Crystals that contain scandium: calculated effective hole mass and band gap

The table lists 12 crystals that contain scandium with their effective hole mass and band gap, calculated with r2SCAN in the unnamed plane-wave code. The mean atomic mass needs no calculation beyond the formula itself.

| crystal | mean atomic mass (u) | hole mass (mₑ) | band gap (eV) |
|---|---|---|---|
| ScGa2InS6 (P-3m1) | 49.2 | 0.19 | 0.37 |
| Sc4PdPt3Sb4 (P-43m) | 113.2 | 0.23 | 0.54 |
| YSc2N3 (P2_1/m) | 36.8 | 0.36 | 0.41 |
| ScIn3N4 (P3m1) | 55.7 | 0.38 | 0.88 |
| YSc2In2N5 (R3m) | 47.8 | 0.43 | 1.60 |
| Sc3BN4 (R-3m) | 25.2 | 0.45 | 0.42 |
| ScIn2BN4 (P3m1) | 42.7 | 0.46 | 0.95 |
| ScInN2 (P4/nmm) | 46.9 | 0.51 | 0.87 |
| ScBiO3 (R32) | 60.4 | 0.77 | 2.49 |
| SrSc2ZrO6 (R32) | 36.5 | 0.90 | 3.69 |
| Sc2CuAgS4 (I-42m) | 48.7 | 1.30 | 1.61 |
| La2ScAlO6 (R3) | 44.6 | 1.89 | 4.42 |

The band gap ranges from 0.37 eV for ScGa2InS6 to 4.42 eV for La2ScAlO6. Comparing any two crystals, the one with the larger effective hole mass usually has the larger band gap too. The tendency does not hold for ScInN2 and YSc2In2N5. Although ScInN2 has the larger effective hole mass, 0.51 mₑ compared with 0.43 mₑ, its band gap of 0.87 eV is smaller than the 1.60 eV of YSc2In2N5.